The minimum direct gaps below were calculated for 15 crystals that contain fluorine with PBEsol, using FLEUR. Before these calculations, each structure was relaxed with r2SCAN. Unlike the other columns, mean atomic mass is taken from the formula rather than calculated.

| crystal | structure | mean atomic mass (u) | minimum direct gap (eV) |
|---|---|---|---|
| LiF | zinc blende | 13.0 | 7.77 |
| NaF | rock salt | 21.0 | 6.35 |
| Na3AlF6 | Fm-3m | 21.0 | 6.09 |
| K2NaAlF6 | Fm-3m | 24.2 | 7.15 |
| CaTiF6 | Fm-3m | 25.2 | 4.88 |
| CaF2 | Pnma | 26.0 | 7.58 |
| Ca2NF | P-3m1 | 28.3 | 1.56 |
| FeF2 | rutile | 31.3 | 0.27 |
| BaLiF3 | cubic perovskite | 40.3 | 6.60 |
| CdF2 | rutile | 50.1 | 2.75 |
| Tl2SiF6 | Fm-3m | 61.2 | 4.78 |
| HfSF2 | P4/mmm | 62.1 | 1.61 |
| CsBiF4 | R-3m | 69.6 | 4.60 |
| HgF2 | fluorite | 79.5 | 0.79 |
| BaCdSbF | P4/nmm | 97.6 | 0.25 |

Minimum direct gap ranges from 0.25 eV for BaCdSbF to 7.77 eV for LiF. As minimum direct gap rises, mean atomic mass mostly falls. Against this tendency, the minimum direct gap of CsBiF4 exceeds that of FeF2 (4.60 eV against 0.27 eV), while its mean atomic mass is higher: 69.6 u against 31.3 u. Mean minimum direct gap: 6.53 eV for the 3 crystals that contain sodium, 3.62 eV for the rest.